For this table we took 13 crystals of four elements and ran optB88-vdW calculations in VASP 6.6.1 to get their band gaps. We did not relax the structures in these runs. That had been done beforehand with PBE. The mean atomic mass was simply worked out from each formula and was not part of the calculated results.

```json
[
  {"crystal": "ZrSiGeO6", "structure": "P2", "mean atomic mass (u)": 31.99, "band gap (eV)": 4.288},
  {"crystal": "SrCaMg2H8", "structure": "P-3m1", "mean atomic mass (u)": 15.36, "band gap (eV)": 2.457},
  {"crystal": "In4AsPO10", "structure": "P1", "mean atomic mass (u)": 45.32, "band gap (eV)": 1.756},
  {"crystal": "Ba2TiSnO6", "structure": "P4/mmm", "mean atomic mass (u)": 53.72, "band gap (eV)": 1.741},
  {"crystal": "GeSnTeSe", "structure": "R3m", "mean atomic mass (u)": 99.48, "band gap (eV)": 0.464},
  {"crystal": "Al2Ga2SbAs3", "structure": "Cmm2", "mean atomic mass (u)": 67.49, "band gap (eV)": 0.303},
  {"crystal": "Ge4Te2SeS", "structure": "Pmm2", "mean atomic mass (u)": 82.09, "band gap (eV)": 0.254},
  {"crystal": "ZrPtSiGe", "structure": "Pmn2_1", "mean atomic mass (u)": 96.75, "band gap (eV)": 0.000},
  {"crystal": "LaYFe2O6", "structure": "P4/mmm", "mean atomic mass (u)": 43.55, "band gap (eV)": 0.000},
  {"crystal": "NaLaRu2O6", "structure": "I-42m", "mean atomic mass (u)": 46.00, "band gap (eV)": 0.000},
  {"crystal": "MgCu2SiO4", "structure": "P-3m1", "mean atomic mass (u)": 30.43, "band gap (eV)": 0.000},
  {"crystal": "NbVMo2O10", "structure": "P4mm", "mean atomic mass (u)": 35.41, "band gap (eV)": 0.000},
  {"crystal": "TiSnSO2", "structure": "P4/mmm", "mean atomic mass (u)": 46.13, "band gap (eV)": 0.000}
]
```

In4AsPO10 had a mean atomic mass of 45.32 u and TiSnSO2 one of 46.13 u, nearly equal, yet the band gap of In4AsPO10 was 1.756 eV and that of TiSnSO2 was 0.000 eV. The mean atomic masses and band gaps in the table did not line up in any clear way.